Computed onset of strong absorption and band gap of crystals of three elements

Listed here are 7 crystals of three elements together with their onset of strong absorption and band gap. The calculations used PBEsol as implemented in VASP 6.6.1. Only the mean atomic mass is not calculated. It is fixed by the formula.

```
crystal	structure	onset of absorption above 10 per μm (eV)	mean atomic mass (u)	band gap (eV)
TiSnF6	Fm-3m	4.2	35.1	2.472
ScGa3N4	P-43m	3.5	38.8	2.359
Mg5CdO6	P-6m2	4.2	27.5	1.740
TiSnCl6	Fm-3m	2.4	47.4	1.450
CaWS4	I4_1/a	1.7	58.7	0.798
V2MoO8	Cmm2	2.3	29.6	0.701
In12FeOs3	Amm2	0.8	125.3	0.211
```

Crystals with a larger band gap mostly have a higher onset of strong absorption as well. The trend does not hold for ScGa3N4 and Mg5CdO6. Although the band gap of ScGa3N4 is larger (2.359 eV versus 1.740 eV), its onset of strong absorption is lower (3.5 eV versus 4.2 eV).